The table below lists the distance to the site's neighbours and change in volume per atom of 11 lithium-doped crystals, all calculated with MACE-MPA-0 in MACE.

| crystal | crystal structure | defect | mean distance to neighbours (Å) | change in volume (%) |
|---|---|---|---|---|
| CuAsS | Pnma | Li-doped, cell of 24 atoms | 2.433 | 0.854 |
| Al4NiPt3 | R3 | Li-doped, cell of 32 atoms | 2.670 | 0.808 |
| GaAs | wurtzite | Li-doped, cell of 36 atoms | 2.471 | 0.750 |
| B | R-3m | Li-doped, cell of 48 atoms | 2.088 | 0.096 |
| Ca2CuO3 | Immm | Li-doped, cell of 30 atoms | 1.988 | -0.565 |
| MgZn2O3 | Cm | Li-doped, cell of 36 atoms | 2.018 | -0.596 |
| MgZn3O4 | P3m1 | Li-doped, cell of 32 atoms | 2.016 | -0.609 |
| NbN | WC type | Li-doped, cell of 36 atoms | 2.260 | -0.725 |
| InN | wurtzite | Li-doped, cell of 36 atoms | 2.188 | -0.801 |
| Na4MgAu | I422 | Li-doped, cell of 24 atoms | 2.727 | -1.226 |
| GeNi2O4 | spinel | Li-doped, cell of 28 atoms | 2.093 | -1.729 |

The largest distance to the site's neighbours belongs to Li-doped Na4MgAu (2.727 Å), while Li-doped Ca2CuO3 has the smallest (1.988 Å). Among these crystals, no consistent link between the distance to the site's neighbours and the change in volume per atom stands out. Although Li-doped B and Li-doped GeNi2O4 share almost the same distance to the site's neighbours, 2.088 Å and 2.093 Å, the change in volume per atom of Li-doped B is 0.096 % and that of Li-doped GeNi2O4 is -1.729 %.